### Calculated maximum atomic spin moment and maximum gap near the Fermi level of point defects in crystals that contain gold

The table below lists the maximum atomic spin moment and maximum gap near the Fermi level of 9 point defects in crystals that contain gold, calculated with PBE in CP2K.

| crystal | crystal structure | defect | max. spin moment of an atom (μB) | max. gap near the Fermi level (eV) |
|---|---|---|---|---|
| CrAuS2 | R-3m | O interstitial, cell of 29 atoms | 3.28 | 0.82 |
| CrAuO2 | R-3m | O vacancy, cell of 27 atoms | 3.14 | 0.89 |
| Au2O3 | Fdd2 | 16.7% N | 0.93 | 1.01 |
| Na5AuSO2 | P4/mmm | Pb-doped, cell of 36 atoms | 0.76 | 1.06 |
| YAuO2 | P6_3/mmc | F-doped, −1.5% biaxial strain in the (0001) plane, cell of 32 atoms | 0.60 | 1.31 |
| CsAuCl3 | I4/mmm | Zn-doped, cell of 30 atoms | 0.37 | 1.40 |
| AuBr | Fddd | 6.25% S, +2% biaxial strain in the (110) plane | 0.67 | 1.57 |
| LiAuS | Fddd | S-on-Au antisite, cell of 24 atoms | 0.35 | 1.65 |
| KAuF4 | I4/mcm | K vacancy, cell of 23 atoms | 0.12 | 2.37 |

Crystals with a larger maximum atomic spin moment mostly have a smaller maximum gap near the Fermi level. Not every pair follows this. For AuBr with 6.25% S and F-doped YAuO2 the maximum atomic spin moment is 0.67 μB and 0.60 μB, and the maximum gap near the Fermi level is 1.57 eV and 1.31 eV, so AuBr with 6.25% S has the larger maximum atomic spin moment but the larger maximum gap near the Fermi level.